For 7 crystals that contain silver, I give the formation energy, volume per atom and maximum zone-centre phonon frequency without LO shift below. These are calculated values, obtained with SevenNet-0 as implemented in SevenNet. The column for mean atomic mass is derived from each formula, not computed.

```
crystal             mean atomic mass (u)  formation energy (eV/atom)  volume per atom (Å³)  max. phonon at Γ, no LO shift (cm⁻¹)
Ta2Cu3Ag (P3m1)                      110                        0.24                 15.48                                209.58
NiAg4PdSn2 (Pm)                      104                       −0.08                 17.66                                165.70
CoAg2 (CdI2 type)                     92                        0.32                 15.52                                199.45
Ag2SeBr6 (Fm-3m)                      86                       −0.13                 29.20                                169.90
NiAg (CsCl type)                      83                        0.31                 13.99                                198.02
Al2Co2NiAg (P-4m2)                    56                        0.18                 15.85                                516.18
Al5Ag2 (R-3m)                         50                        0.00                 16.90                                290.35
```

Crystals with a larger volume per atom mostly have a lower formation energy, though not in every case. Compare CoAg2 with Ta2Cu3Ag: CoAg2 has the larger volume per atom (15.52 Å³ versus 15.48 Å³), but a formation energy (0.32 eV/atom) that is higher than that of Ta2Cu3Ag (0.24 eV/atom). The largest volume per atom in the table belongs to Ag2SeBr6, at 29.20 Å³, and the smallest to NiAg, at 13.99 Å³.